# Calculated mean nearest-neighbour distance and work function for films that contain cadmium

Each row is one of 12 films that contain cadmium. The columns give mean nearest-neighbour distance and work function. Every value was calculated with revPBE, using SIESTA 5.4.2.

```
crystal           crystal structure                    film  mean nearest-neighbour distance (Å)  work function (eV)
Mg6CdHg(10-11)                    –  7 Å, Hg at the surface                               2.9806               3.000
Mg3Cd(10-11)                      –  7 Å, Cd at the surface                               3.0455               3.164
Mg6CdAg(10-11)                    –  7 Å, Ag at the surface                               2.9386               3.191
Mg6CdAu(10-11)                    –  7 Å, Au at the surface                               2.8756               3.232
Mg9CdHg2(111)                     –  8 Å, Hg at the surface                               3.0594               3.245
Mg9CdAg2(111)                     –  8 Å, Ag at the surface                               3.0582               3.351
ZnCd(11-20)                 WC type                   5.8 Å                               2.7398               3.396
Zn2Cd5Ag3(11-20)                  –  8 Å, Zn at the surface                               2.7967               3.459
Cd5Cu2Ag3(11-20)                  –  8 Å, Cu at the surface                               2.7537               3.505
Mg9CdBi2(111)                     –  8 Å, Bi at the surface                               3.0650               3.506
CdAg(11-20)                       –  8 Å, Ag at the surface                               2.9037               3.522
Cd5Ag3Au2(11-20)                  –  8 Å, Au at the surface                               2.8771               3.658
```

In this set, the work function does not follow the mean nearest-neighbour distance in any clear way. The largest work function belongs to Cd5Ag3Au2(11-20), at 3.658 eV. The smallest belongs to Mg6CdHg(10-11), at 3.000 eV. A mean work function of 3.241 eV holds for the 7 crystals that contain magnesium. The remaining ones average 3.508 eV.